Calculations with r2SCAN in VASP 6.6.1 gave the band gaps of 15 crystals that contain selenium, which the table reports. The geometries had been relaxed with PBE+D3(BJ) before the present calculations. Unlike the other columns, the mean atomic mass comes directly from the formula.

| crystal | band gap (eV) | mean atomic mass (u) |
|---|---|---|
| WMoSe2S2 (Cm) | 0.91 | 84 |
| Sn3Se4S2 (R3) | 0.87 | 82 |
| WSeS (P3m1) | 0.56 | 98 |
| GeSnSe2S2 (Pm) | 0.52 | 69 |
| Hf3Se2S4 (P-3m1) | 0.42 | 91 |
| Bi2Sb2Te3Se3 (Cm) | 0.18 | 128 |
| Bi2Te2Se (Cm) | 0.17 | 150 |
| In2Bi2Te3Se3 (Cm) | 0.16 | 127 |
| Nb2TeSeS2 (P3m1) | 0.00 | 76 |
| ZrWSe4 (P-6m2) | 0.00 | 98 |
| Nb3MoSe3S5 (Cm) | 0.00 | 64 |
| LuAsTe2Se2 (P-6m2) | 0.00 | 111 |
| TaSeS (P6_3mc) | 0.00 | 97 |
| Pt2Re2SeS7 (P3m1) | 0.00 | 89 |
| PdPtTe2Se2 (Pm) | 0.00 | 119 |

Ordering the crystals by band gap gives no recognisable order in the mean atomic mass.

Some of these crystals exist only on paper. Calculations like these do not show which of them can be made.